We calculate the minimum direct gap, effective electron mass and effective hole mass of 16 crystals that contain tellurium. We use LDA and run the calculations in GPAW 26.7.0. The table below shows the results. All structures are first relaxed with r2SCAN. Only then do we compute the values. The mean atomic mass is not a calculated result. It follows from the formula alone.

\begin{tabular}{lrrrr}
\hline
crystal & minimum direct gap (eV) & electron mass (mₑ) & hole mass (mₑ) & mean atomic mass (u) \\
\hline
ZnCd3Te4 (Pm) & 0.5 & 0.047 & 0.14 & 114.13 \\
GaInTeSe (Ima2) & 0.5 & 0.210 & 0.30 & 97.78 \\
Ge2Bi2Te3S2 (Cm) & 0.6 & 0.274 & 0.53 & 112.24 \\
Ge5Te4S (Cm) & 0.7 & 0.231 & 0.34 & 90.56 \\
MgZnCd3Te5 (Cm) & 0.8 & 0.072 & 0.18 & 106.49 \\
MgPbTeSe (R3m) & 0.8 & 0.218 & 0.25 & 109.52 \\
Zn3Te2Se (Imm2) & 0.8 & 0.071 & 0.17 & 88.39 \\
Zn2CdTe3 (Cmc2\_1) & 0.8 & 0.065 & 0.18 & 104.33 \\
K6ZnTe4 (P6\_3mc) & 1.4 & 0.243 & 0.69 & 73.67 \\
ScAlCdTe4 (I-4) & 1.4 & 0.448 & 1.01 & 99.25 \\
SrMgTe2 (R-3m) & 1.8 & 0.309 & 0.29 & 91.78 \\
ZnBeTe2 (Pmc2\_1) & 1.9 & 0.321 & 0.31 & 82.40 \\
Li2SnTeO6 (R3) & 2.1 & 0.480 & 2.38 & 35.62 \\
Be5CdTe6 (P31m) & 2.3 & 0.245 & 0.32 & 76.92 \\
Cs2TeCl6 (Fm-3m) & 2.7 & 0.623 & 2.24 & 67.35 \\
K2TeCl6 (P2\_1/c) & 2.8 & 0.998 & 1.90 & 46.50 \\
\hline
\end{tabular}

At the top of the effective hole mass scale stands Li2SnTeO6, with 2.38 mₑ. At the bottom stands ZnCd3Te4, with 0.14 mₑ. Crystals with a larger effective electron mass mostly have a larger effective hole mass as well. An exception is SrMgTe2 against Ge5Te4S. Its effective electron mass is larger (0.309 mₑ against 0.231 mₑ), yet its effective hole mass is smaller (0.29 mₑ against 0.34 mₑ). The mean effective hole mass is 0.28 mₑ for the 6 crystals that contain zinc and 0.96 mₑ for all others.